The table below lists the maximum lasting d-shell moment and quasiparticle mass enhancement of 11 crystals of space group R3m, calculated with PBEsol+DMFT in w2dynamics. Prior to these calculations, all structures were relaxed with r2SCAN. DMFT describes the paramagnet at 600 K. The mean atomic mass requires no calculation of the kind reported here, since it is fixed by the chemical formula.

\begin{tabular}{lrrr}
\hline
crystal & max. lasting moment of a d shell (μB) & mass enhancement & mean atomic mass (u) \\
\hline
BaNiIr2 & 0.17 & 1.196 & 145 \\
BaZn2Ni & 0.04 & 1.077 & 82 \\
Co3Ni3Ir & 0.97 & 2.255 & 78 \\
GaMo2C & 0.09 & 1.101 & 68 \\
Nb2GaC & 0.07 & 1.077 & 67 \\
Co3Ni3Pd & 1.31 & 2.754 & 66 \\
Co3Ni3Ru & 0.96 & 2.230 & 65 \\
CoNi3Cu4 & 1.01 & 2.413 & 61 \\
Zr2Ti2CN3 & 0.11 & 1.105 & 42 \\
TiVCN & 0.19 & 1.254 & 31 \\
VSiC2 & 0.20 & 1.196 & 26 \\
\hline
\end{tabular}

Taking separately the 4 crystals that contain cobalt, one finds a mean quasiparticle mass enhancement of 2.413 for them and of 1.144 for the rest. A positive relation between maximum lasting d-shell moment and quasiparticle mass enhancement is apparent. Crystals whose maximum lasting d-shell moment is larger generally have a larger quasiparticle mass enhancement, though not in every case. One departure from the trend concerns VSiC2 and TiVCN. With 0.20 μB against 0.19 μB, VSiC2 has the larger maximum lasting d-shell moment, but its quasiparticle mass enhancement (1.196) is smaller than that of TiVCN (1.254).